We calculated the volume per atom and density of states near the Fermi level of 8 crystals of space group P6_3/mmc. The method was LDA. The calculations ran in CP2K. Note the difference between the columns. The mean atomic mass follows from the formula, not from the calculations. LDA usually gives volumes slightly smaller than measured ones. So its densities are slightly too high.

| crystal | mean atomic mass (u) | volume per atom (Å³) | DOS within 0.2 eV of the Fermi level (states/eV per atom) |
|---|---|---|---|
| MgTe2 | 93 | 32.37 | 0.18 |
| NiSb | 90 | 20.07 | 0.70 |
| MoAs | 85 | 15.54 | 0.47 |
| Ti2InC | 56 | 14.27 | 0.30 |
| Ti2AlC | 34 | 13.24 | 0.33 |
| InNi2 | 77 | 13.09 | 0.66 |
| Ti2GaC | 44 | 12.98 | 0.33 |
| Cr2AlC | 36 | 10.47 | 0.76 |

The volume per atom and the mean atomic mass tend to rise together. There may be exceptions. An exception is Ti2AlC. Its volume per atom of 13.24 Å³ is larger than the 12.98 Å³ of Ti2GaC. Its mean atomic mass of 34 u is lower than the 44 u of Ti2GaC.